**Calculated Debye temperature, shear modulus, mean nearest-neighbour distance and bulk modulus of crystals of space group Cm**

For each of 8 crystals of space group Cm, Debye temperature, shear modulus, mean nearest-neighbour distance and bulk modulus are given. These were obtained with SevenNet-0, run in SevenNet 0.13.0.

| crystal | elastic Debye temperature (K) | shear modulus (GPa) | mean nearest-neighbour distance (Å) | bulk modulus (GPa) |
|---|---|---|---|---|
| Cd3Pb3Te3SeS2 | 155.3 | 14.5 | 2.9207 | 44.2 |
| Si3GeSn6 | 191.3 | 15.2 | 2.5881 | 50.4 |
| Zr2HfTiSi8 | 411.0 | 52.6 | 2.5536 | 132.9 |
| Ga2In2SbP3 | 229.8 | 19.5 | 2.4992 | 49.0 |
| MnFe2CoB2 | 551.2 | 90.9 | 2.0882 | 188.8 |
| LuScTa2O8 | 359.9 | 46.4 | 1.9811 | 151.2 |
| YAl2Ga2InN6 | 489.8 | 60.9 | 1.9660 | 147.7 |
| In2SiGeO7 | 434.5 | 48.1 | 1.7723 | 134.0 |

Where the Debye temperature is higher, the mean nearest-neighbour distance is usually smaller. Compare MnFe2CoB2 (Debye temperature 551.2 K, mean nearest-neighbour distance 2.0882 Å) with In2SiGeO7 (Debye temperature 434.5 K, mean nearest-neighbour distance 1.7723 Å). MnFe2CoB2 has the higher Debye temperature, yet the larger mean nearest-neighbour distance.